This entry records calculated surface energy and mean nearest-neighbour distance for 8 films that contain niobium. All values were obtained with PET-OMAD-S as implemented in UPET.

| crystal | crystal structure | film | surface energy (J/m²) | mean nearest-neighbour distance (Å) |
|---|---|---|---|---|
| NbC(11-20) | P6_3/mmc | 4.7 Å | 3.19 | 2.135 |
| Ti2NbW3C6(010) | C2/m | 13.8 Å | 3.00 | 2.121 |
| NbPt2(010) | Immm | 4.0 Å | 2.81 | 2.654 |
| Hf3NbN4(100) | C2/m | 10.4 Å | 2.45 | 2.130 |
| Hf4NbC3N2(010) | Imm2 | 4.5 Å | 1.73 | 2.139 |
| Ta2NbC3(001) | I4/mmm | 6.7 Å | 1.63 | 2.160 |
| HfNbCN(110) | P4/mmm | 6.7 Å | 1.51 | 2.181 |
| LiNbO3(11-20) | R3c | 5.2 Å | 0.99 | 1.871 |

Of the crystals in the table, NbPt2(010) has the largest mean nearest-neighbour distance (2.654 Å) and LiNbO3(11-20) the smallest (1.871 Å). Within this set, the mean nearest-neighbour distance shows no evident dependence on the surface energy.